# Computed work function and density of states near the Fermi level across films with (111) faces

This page gives calculated work function and density of states near the Fermi level for 11 films with (111) faces. The calculations were done in GPAW 26.7.0 at the rSCAN level. Before these calculations, all structures were relaxed with PBEsol.

```
crystal	crystal structure	film	work function (eV)	DOS within 0.2 eV of the Fermi level (states/eV per atom)
Pd(111)	fcc	17.9 Å	5.3	2.00
LiCd(111)	Fd-3m	11.5 Å	3.9	0.43
Ga2Au(111)	–	10 Å, Ga at the surface	4.4	0.42
Cd(111)	–	13 Å, Cd at the surface	4.2	0.35
Ga4Au3Sb2(111)	–	10 Å, Sb at the surface	4.3	0.32
Cu3Au(111)	Cu3Au type	8.6 Å	5.0	0.29
Ni2CuSi3(111)	–	12 Å, Cu at the surface	4.2	0.29
NiSi2(111)	–	12 Å, Si at the surface	4.7	0.28
Au(111)	fcc	14.2 Å	5.3	0.27
Al3Rh(111)	Cu3Au type	17.7 Å	4.4	0.25
Mg4Ge3Sn2(111)	–	11 Å, Sn at the surface	4.1	0.14
```

Of all crystals in the table, Pd(111) has the highest density of states near the Fermi level (2.00 states/eV per atom) and Mg4Ge3Sn2(111) the lowest density of states near the Fermi level (0.14 states/eV per atom). In this table the density of states near the Fermi level and the work function do not seem to be related in any clear way.